# Calculated minimum direct gap and mean nearest-neighbour distance of sheets that contain phosphorus

This table holds minimum direct gap and mean nearest-neighbour distance of 8 sheets that contain phosphorus, all worked out by calculation in Quantum ESPRESSO with rev-vdW-DF2.

| crystal | form | minimum direct gap (eV) | mean nearest-neighbour distance (Å) |
|---|---|---|---|
| BP | parallel, B over a hollow | 0.790 | 1.854 |
| GePbPBr | 2 layers | 0.965 | 2.648 |
| AgBiP2Se6 | single layer | 1.460 | 2.347 |
| Ge2PBr | single layer | 1.212 | 2.497 |
| CdPSe3 | single layer | 1.564 | 2.340 |
| GeP | 2 layers | 1.054 | 2.364 |
| SrPbPI | single layer | 1.122 | 2.993 |
| PbPTe3 | single layer | 1.082 | 2.610 |

Of the crystals listed, CdPSe3 has the largest minimum direct gap (1.564 eV). The smallest belongs to BP (0.790 eV). No clear pattern links the mean nearest-neighbour distance to the minimum direct gap among these crystals.